Crystals of four elements, with calculated density of states near the Fermi level and net spin moment per atom

For 9 crystals of four elements we calculated the density of states near the Fermi level and net spin moment per atom with r2SCAN+rVV10, using VASP 6.6.1, and collected the results in the table below. The crystal structures were relaxed beforehand with a different method, r2SCAN. The mean atomic mass is included for reference. It follows from the formula and involves no calculation of the crystal.

| crystal | structure | DOS within 0.2 eV of the Fermi level (states/eV per atom) | mean atomic mass (u) | net moment per atom (μB) |
|---|---|---|---|---|
| CoNiPdPt | P2/m | 0.79 | 105 | 0.865 |
| SrCaRu2O6 | Imm2 | 0.29 | 43 | 0.400 |
| HfTiCrN3 | Imm2 | 0.30 | 53 | 0.379 |
| TaCrWN3 | P3m1 | 0.42 | 76 | 0.352 |
| ZrRuPb2O6 | P4/mmm | 0.23 | 70 | 0.215 |
| Sr2ZrRuO6 | I4/m | 0.28 | 46 | 0.200 |
| Sr2TiRuO6 | I4/m | 0.22 | 42 | 0.200 |
| Sr2TiCrO6 | Fm-3m | 0.36 | 37 | 0.200 |
| Al4CoPtIr2 | Cmmm | 0.21 | 93 | 0.151 |

- Across the table, a larger net spin moment per atom tends to go with a higher density of states near the Fermi level.
- SrCaRu2O6 and TaCrWN3 go against this tendency. SrCaRu2O6 has the larger net spin moment per atom of the two (0.400 μB against 0.352 μB), yet its density of states near the Fermi level (0.29 states/eV per atom) is lower than that of TaCrWN3 (0.42 states/eV per atom).
- The largest net spin moment per atom here is that of CoNiPdPt, 0.865 μB, and the smallest is that of Al4CoPtIr2, 0.151 μB.